Below are the electron affinity and band gap of 9 single layers. They were calculated with VASP, using rSCAN. These calculations started from structures that had already been relaxed with PBEsol.

\begin{tabular}{lrr}
\hline
crystal & electron affinity (eV) & band gap (eV) \\
\hline
ZrTiSe4 & 5.499 & 0.0 \\
NbReWMoS8 & 4.569 & 1.2 \\
As2Se3 & 3.810 & 1.6 \\
As2S3 & 3.804 & 2.3 \\
WMo2Te2S4 & 3.786 & 1.6 \\
As2Te3 & 3.712 & 0.9 \\
GaSe & 3.709 & 2.4 \\
YCl3 & 3.128 & 5.7 \\
As2O3 & 1.821 & 4.6 \\
\hline
\end{tabular}

At 5.499 eV, ZrTiSe4 showed the largest electron affinity of the table. As2O3 showed the smallest electron affinity, at 1.821 eV. A larger band gap generally went together with a smaller electron affinity. One exception was As2Se3: its band gap was larger than that of As2Te3 (1.6 eV against 0.9 eV), yet its electron affinity was larger (3.810 eV against 3.712 eV). Averaged over the 3 crystals that contain selenium, the electron affinity was 4.339 eV. For the remaining crystals the mean was 3.470 eV.